Summary of minimum optical phonon frequency, mean nearest-neighbour distance and elastic constant C33 in crystals of space group R-3m

For 12 crystals of space group R-3m, we calculated the minimum optical phonon frequency, mean nearest-neighbour distance and elastic constant C33 with PET-MAD-S 1.6, using UPET, and collect the results here. Mean atomic masses come from the chemical formulas, not from the calculations.

| crystal | min. optical phonon at Γ (cm⁻¹) | mean nearest-neighbour distance (Å) | mean atomic mass (u) | C33 (GPa) |
|---|---|---|---|---|
| BaMgCl2F2 | −145 | 2.61 | 45.1 | 8 |
| BaCdCl2F2 | −62 | 2.66 | 59.8 | 41 |
| KTe2Se6 | −59 | 2.72 | 85.3 | 42 |
| SrMgBr4 | −136 | 2.83 | 71.9 | 43 |
| SrMgCl4 | −136 | 2.69 | 42.3 | 54 |
| Li2HCl | 179 | 2.32 | 12.6 | 65 |
| Li4AgF5 | 57 | 2.06 | 23.1 | 163 |
| Sc4Zn2CuIr | 76 | 2.81 | 70.8 | 168 |
| Li4AuF5 | 12 | 2.06 | 32.0 | 170 |
| Hf8C5 | 124 | 2.27 | 114.5 | 296 |
| Ti2N | 234 | 2.08 | 36.6 | 334 |
| ScHfN2 | 183 | 2.25 | 62.9 | 418 |

In this set, the minimum optical phonon frequency is highest for Ti2N (234 cm⁻¹) and lowest for BaMgCl2F2 (−145 cm⁻¹). Looking across the table, elastic constant C33 and minimum optical phonon frequency mostly move together, a higher elastic constant C33 usually meaning a higher minimum optical phonon frequency. Despite an elastic constant C33 of 170 GPa, higher than the 65 GPa of Li2HCl, Li4AuF5 has a minimum optical phonon frequency of 12 cm⁻¹, which is lower than the 179 cm⁻¹ of Li2HCl. Another exception is SrMgCl4. Compared with KTe2Se6, it has a higher elastic constant C33, 54 GPa against 42 GPa, yet a minimum optical phonon frequency that is lower, −136 cm⁻¹ against −59 cm⁻¹. Negative entries in the phonon table stand for imaginary frequencies, so the structure is not stable in this form.